A table of computed band gaps for crystals that contain gallium

Using rSCAN in GPAW, we computed the band gaps of 9 crystals that contain gallium. The table summarizes these results. We used structures relaxed previously with r2SCAN. The mean atomic mass follows from the composition. It is not an output of the calculations.

```json
[
  {"crystal": "GaInSbAs", "structure": "Pm", "band gap (eV)": 0.00, "mean atomic mass (u)": 95},
  {"crystal": "GaGePbH", "structure": "P3m1", "band gap (eV)": 0.00, "mean atomic mass (u)": 88},
  {"crystal": "Ga3Ge2", "structure": "P4/mbm", "band gap (eV)": 0.00, "mean atomic mass (u)": 71},
  {"crystal": "GaIn2P3", "structure": "Imm2", "band gap (eV)": 1.25, "mean atomic mass (u)": 65},
  {"crystal": "AlGa3SbN3", "structure": "Pmm2", "band gap (eV)": 0.00, "mean atomic mass (u)": 50},
  {"crystal": "GaAlP2", "structure": "P3m1", "band gap (eV)": 1.83, "mean atomic mass (u)": 40},
  {"crystal": "Sc3GaN4", "structure": "C2/c", "band gap (eV)": 1.06, "mean atomic mass (u)": 33},
  {"crystal": "ScAl2GaN4", "structure": "P4/mmm", "band gap (eV)": 1.23, "mean atomic mass (u)": 28},
  {"crystal": "Al5GaN6", "structure": "P3m1", "band gap (eV)": 4.19, "mean atomic mass (u)": 24}
]
```

Consider GaIn2P3 and ScAl2GaN4. Their band gaps are close (1.25 eV and 1.23 eV). Their mean atomic masses are clearly different (65 u and 28 u). A larger band gap usually goes with a lower mean atomic mass in this set. GaIn2P3 and Sc3GaN4 run against this trend. GaIn2P3 has the larger band gap (1.25 eV against 1.06 eV). Yet its mean atomic mass is higher (65 u against 33 u). For the 4 crystals that contain aluminium, the band gap averages 1.81 eV. For the others, it averages 0.46 eV.